Calculated density of states near the Fermi level and degree of spin polarisation near the Fermi level of crystals of space group Ima2

For 7 crystals of space group Ima2, we calculated density of states near the Fermi level and degree of spin polarisation near the Fermi level with PBEsol in GPAW. The results are in the table.

```
crystal	DOS within 0.2 eV of the Fermi level (states/eV per atom)	degree of spin polarisation (%)
FeSiPb	0.54	21
FeGePb	0.64	22
FeSnPb	0.70	27
MnFeB	1.10	36
CoPdB	0.95	43
FePtB	0.73	46
InFePb	0.86	49
```

In most cases, the crystal with the higher degree of spin polarisation near the Fermi level also has the higher density of states near the Fermi level. Not all crystals follow this. FePtB has a higher degree of spin polarisation near the Fermi level than MnFeB, 46 % against 36 %. Its density of states near the Fermi level, 0.73 states/eV per atom, is still lower than the 1.10 states/eV per atom of MnFeB. The degree of spin polarisation near the Fermi level goes up with each step down the group. The values are FeSiPb 21 %, FeGePb 22 %, FeSnPb 27 %. InFePb has the highest degree of spin polarisation near the Fermi level, at 49 %. FeSiPb has the lowest degree of spin polarisation near the Fermi level, at 21 %.